**Crystals that contain silicon: maximum zone-centre phonon frequency without LO shift and minimum optical phonon frequency**

Calculations with PBE in VASP provide the maximum zone-centre phonon frequency without LO shift and minimum optical phonon frequency of the 10 crystals that contain silicon gathered in the table below.

| crystal | structure | max. phonon at Γ, no LO shift (cm⁻¹) | min. optical phonon at Γ (cm⁻¹) |
|---|---|---|---|
| HfSiCN | P4/mmm | 588.2 | -367.0 |
| TiNiSi | P4/nmm | 392.6 | 166.9 |
| SiC | R-3m | 875.9 | 199.3 |
| Si7Ge | Pmm2 | 494.0 | 111.4 |
| BeSiN2 | P-6m2 | 1023.1 | -465.4 |
| Ca2AgSi | Amm2 | 240.0 | 112.6 |
| SiGe | Amm2 | 454.5 | 75.8 |
| CdSiAs2 | I-42d | 367.6 | 45.5 |
| Ru4SiPb3 | R3 | 371.0 | 57.7 |
| SiGe | Pmna | 477.1 | 73.0 |

Among these crystals the minimum optical phonon frequency is highest for SiC, at 199.3 cm⁻¹, and lowest for BeSiN2, at -465.4 cm⁻¹. As far as this set of crystals is concerned, the minimum optical phonon frequency gives no clear indication of the maximum zone-centre phonon frequency without LO shift.

Where a phonon frequency in the table carries a negative sign, it denotes an imaginary mode, and such a mode shows that the crystal is not stable in the given structure.